### Calculated values of density and mean nearest-neighbour distance across crystals of space group Imma

For 11 crystals of space group Imma, we report the density and mean nearest-neighbour distance as obtained from calculations with SevenNet-0+D3(BJ), run in SevenNet. The mean atomic mass in the table is not a result of the calculations but follows directly from the chemical formula.

| crystal | density (g/cm³) | mean nearest-neighbour distance (Å) | mean atomic mass (u) |
|---|---|---|---|
| CsSnI2Br | 4.40 | 3.2384 | 117.1 |
| LaYI2O2 | 5.97 | 2.6478 | 85.6 |
| LaInO3 | 7.01 | 2.1997 | 60.3 |
| ZnSnO2 | 5.62 | 2.0806 | 54.0 |
| LaYZr2O7 | 5.68 | 2.1582 | 47.5 |
| Ca3GeO | 3.38 | 2.5195 | 41.8 |
| MgAlInO4 | 4.83 | 1.9880 | 32.9 |
| Ca3SiO | 2.69 | 2.4875 | 32.9 |
| Ge2SiN4 | 5.74 | 1.9041 | 32.8 |
| MgGa2O4 | 5.24 | 1.9219 | 32.5 |
| MgAl2O4 | 3.60 | 1.8478 | 20.3 |

Of all entries, CsSnI2Br has the largest mean nearest-neighbour distance, at 3.2384 Å, while MgAl2O4 has the smallest mean nearest-neighbour distance, at 1.8478 Å. Looking at the mean atomic mass and the mean nearest-neighbour distance side by side, the two tend to increase together: a higher mean atomic mass mostly comes with a larger mean nearest-neighbour distance. An example that runs the other way is ZnSnO2, whose mean atomic mass of 54.0 u is higher than the 32.9 u of Ca3SiO, while its mean nearest-neighbour distance, 2.0806 Å, is smaller than the 2.4875 Å found for Ca3SiO. Another case of this kind involves LaInO3 and Ca3GeO. With 60.3 u, the mean atomic mass of LaInO3 is higher than the 41.8 u found for Ca3GeO, and yet the mean nearest-neighbour distance of LaInO3 (2.1997 Å) is smaller than that of Ca3GeO (2.5195 Å). A close match in mean atomic mass does not imply a close match in mean nearest-neighbour distance, as the comparison of Ca3SiO and MgGa2O4 shows: their mean atomic masses are 32.9 u and 32.5 u, their mean nearest-neighbour distances 2.4875 Å and 1.9219 Å.